## Mean nearest-neighbour distance, work function and net spin moment per atom for films with (111) faces

Using PBE as implemented in VASP, the mean nearest-neighbour distance, work function and net spin moment per atom were calculated for 9 films with (111) faces. The results are shown below.

```
crystal,crystal structure,film,mean nearest-neighbour distance (Å),work function (eV),net moment per atom (μB)
Co(111),Fd-3m,13.2 Å,2.3926,5.0,1.726
FeNi3(111),–,"8 Å, Ni at the surface",2.4513,5.0,1.214
Co5Ni2(111),–,"14 Å, Ni at the surface",2.4720,4.9,1.368
MnNi3(111),Cu3Au type,8.2 Å,2.4853,4.8,1.351
Fe3Ni(111),Cu3Au type,4.1 Å,2.5011,4.7,2.234
Fe3Cu3Pt2(111),–,"9 Å, Cu at the surface",2.6005,4.7,1.190
MnPt3(111),Cu3Au type,6.8 Å,2.7497,5.2,1.160
Ti2Al3(111),–,"12 Å, Ti at the surface",2.7897,4.4,0.449
CeY2Sn9(111),–,"8 Å, Y at the surface",3.2531,3.9,0.090
```

Looking down the net spin moment per atom column, the largest value belongs to Fe3Ni(111) (2.234 μB) and the smallest to CeY2Sn9(111) (0.090 μB). On the whole, the mean nearest-neighbour distance decreases as the net spin moment per atom increases. Not every pair follows this. Although Fe3Ni(111) has a larger net spin moment per atom than FeNi3(111) (2.234 μB against 1.214 μB), its mean nearest-neighbour distance is larger (2.5011 Å against 2.4513 Å). The 4 crystals that contain nickel have a mean net spin moment per atom of 1.542 μB. The others have a mean of 0.923 μB.